**Work function and density of states near the Fermi level of films with (001) faces**

We calculated the work function and density of states near the Fermi level of 15 films with (001) faces with vdW-DF-C09 in SIESTA 5.4.2. The results are collected in the table below. Before these calculations, the structures had been relaxed with PBEsol, which is a different method.

```
crystal,crystal structure,film,work function (eV),DOS within 0.2 eV of the Fermi level (states/eV per atom)
RuO2(001),rutile,4.6 Å,4.405,0.674
Pt2SiGe(001),–,"11 Å, Si at the surface",4.686,0.383
NbS2(001),rutile,6.6 Å,5.031,0.648
Mg2AgHg3(001),–,"14 Å, Ag at the surface",3.911,0.374
Ir(001),fcc,15.3 Å,5.239,1.045
HfGa2(001),I4_1/amd,6.3 Å,3.976,0.404
Fe(001),fcc,3.4 Å,4.657,0.865
Ti2FeS4(001),C2/m,5.1 Å,5.101,0.694
PdSb2(001),Pa-3,9.7 Å,4.280,0.427
TiN(001),rock salt,6.3 Å,2.949,0.391
NiSi(001),P2_13,6.7 Å,4.643,0.376
Mg2CdHg3(001),–,"14 Å, Cd at the surface",3.728,0.364
Mg2Hg3Pb(001),–,"14 Å, Pb at the surface",3.574,0.319
NbB(001),Cmcm,6.3 Å,3.508,0.338
MgHg2(001),–,"14 Å, Hg at the surface",3.368,0.365
```

Of all crystals in the table, Ir(001) has the highest density of states near the Fermi level and Mg2Hg3Pb(001) the lowest. In general, the density of states near the Fermi level is higher where the work function is larger, although there are exceptions. Compare Mg2CdHg3(001) and TiN(001). Mg2CdHg3(001) has the larger work function, 3.728 eV against 2.949 eV. Its density of states near the Fermi level, however, is lower: 0.364 states/eV per atom against 0.391 states/eV per atom. If we take the 4 crystals that contain magnesium, their average density of states near the Fermi level is 0.355 states/eV per atom. The remaining crystals average 0.568 states/eV per atom. Fe(001) and NiSi(001) have nearly the same work function (4.657 eV and 4.643 eV), but clearly different densities of states near the Fermi level (0.865 states/eV per atom and 0.376 states/eV per atom).